# Volume per atom, Young's modulus and elastic constant C12 for a set of crystals that contain magnesium

We calculated the volume per atom, Young's modulus and elastic constant C12 of 13 crystals that contain magnesium. The method was MACE-MPA-0, and the program was MACE 0.3.16. The results fill the table below. One caution applies. Some of these crystals exist only on paper, and calculations like these do not reveal which ones can be made.

```
crystal        structure  volume per atom (Å³)  Young's modulus (GPa)  C12 (GPa)
Mg6MnO8            Fm-3m                 10.26                 224.13       86.5
MgAl4CdO8          F-43m                 10.29                 195.44      148.4
MgCr2O4           spinel                 10.85                 160.98      132.4
MgHfO3               R-3                 11.81                 188.49      114.4
Mg3MnZn2O6          P3m1                 12.52                 106.72      104.8
MgZnCd2Sn4O12         R3                 12.58                 123.64      123.8
Mg2Zn2CdO5           R3m                 13.17                  99.36       77.6
MgCu4P2         P4_2/mnm                 13.82                  90.07       81.1
MgCu2Sn         P6_3/mmc                 16.78                  56.56       68.4
Mg2ZnAu3            R-3m                 18.75                  73.71       73.3
MgZr2P3Cl         P4/mmm                 20.36                 139.88       78.4
MgCdS2             I-42d                 24.61                  44.68       47.8
CaNdMg4            F-43m                 27.95                  50.48       20.2
```

The elastic constant C12 ranges from 20.2 GPa for CaNdMg4 up to 148.4 GPa for MgAl4CdO8. As a rule, the elastic constant C12 goes down as the volume per atom goes up. It is a tendency, not a law. Not every crystal fits. MgZnCd2Sn4O12 has a larger volume per atom than Mg6MnO8, 12.58 Å³ against 10.26 Å³. Yet its elastic constant C12 is higher, 123.8 GPa against 86.5 GPa. By volume per atom, Mg6MnO8 and MgAl4CdO8 are almost twins, at 10.26 Å³ and 10.29 Å³. By elastic constant C12 they are not. It is 86.5 GPa for Mg6MnO8 and 148.4 GPa for MgAl4CdO8. On average, the elastic constant C12 is 112.6 GPa for the 7 crystals that contain oxygen, and 61.5 GPa for the others.